Change in volume per atom and distance to the site's neighbours of point defects in crystals that contain arsenic

Here I have collected change in volume per atom and distance to the site's neighbours for 13 point defects in crystals that contain arsenic. All values were calculated with PET-OMAD-S, using UPET 0.3.1.

```
crystal,crystal structure,defect,change in volume (%),mean distance to neighbours (Å)
B2SbAs,P-4m2,"Si-doped, cell of 32 atoms",-2.1,2.04
Ga5SbAs4,R3m,"Si-doped, cell of 30 atoms",-0.2,2.41
Ga3As2P,Imm2,"S-doped, cell of 30 atoms",0.3,2.45
Al4AsP3,Pm,"Se-doped, cell of 32 atoms",0.6,2.53
Al2In2SbAs2P,Pm,25% Si,-0.1,2.53
AlIn3Sb2As2,C2,25% Si,-2.8,2.56
GaB5As6,Pmm2,"Pb-doped, cell of 24 atoms",7.9,2.58
PtAs,NiAs type,25% Ge,-0.9,2.59
Mg2Si2AsP3,C2,"Te-doped, cell of 64 atoms",0.7,2.70
AlGa5As6,P3m1,"Pb-doped, cell of 36 atoms",2.0,2.71
GaAs,Pa-3,12.5% Te,3.9,2.72
Ga2In2SbAs3,Amm2,12.5% Pb,0.9,2.77
Ga3AgAs2Se2,P-4m2,"Ca-doped, cell of 32 atoms",2.1,2.78
```

Of all entries, Ca-doped Ga3AgAs2Se2 shows the largest distance to the site's neighbours (2.78 Å) and Si-doped B2SbAs the smallest (2.04 Å). Crystals with a larger change in volume per atom tend to have a larger distance to the site's neighbours as well, though not in every case. Compare Pb-doped GaB5As6 and Ga2In2SbAs3 with 12.5% Pb: change in volume per atom 7.9 % and 0.9 %, distance to the site's neighbours 2.58 Å and 2.77 Å. Here the crystal with the larger change in volume per atom has the smaller distance to the site's neighbours, against the trend. A further exception is Se-doped Al4AsP3 compared with PtAs with 25% Ge. Although Se-doped Al4AsP3 has a larger change in volume per atom (0.6 % versus -0.9 %), its distance to the site's neighbours of 2.53 Å is smaller than the 2.59 Å found for PtAs with 25% Ge.